Below are the Poisson's ratio, band gap and shear modulus of 6 crystals of space group C2. All values were calculated with GFN1-xTB in tblite.

```
crystal	Poisson's ratio	band gap (eV)	shear modulus (GPa)
TaSi5Ge6	0.3620	0.000	23
Si5Ge6Sn	0.2940	0.373	36
Zr3HfSe7S	0.2700	0.541	22
Si5SnC6	0.2392	1.966	123
Si3Ge5Sn2C10	0.2461	2.191	107
SiGe7Sn2C10	0.2455	2.381	102
```

The band gap ranges from 0.000 eV for TaSi5Ge6 to 2.381 eV for SiGe7Sn2C10. As a tendency, the Poisson's ratio decreases as the band gap increases, so crystals with a larger band gap mostly show a lower Poisson's ratio. The tendency does not hold for Si3Ge5Sn2C10 and Si5SnC6. Although the band gap of Si3Ge5Sn2C10 is larger (2.191 eV against 1.966 eV), its Poisson's ratio is higher (0.2461 against 0.2392).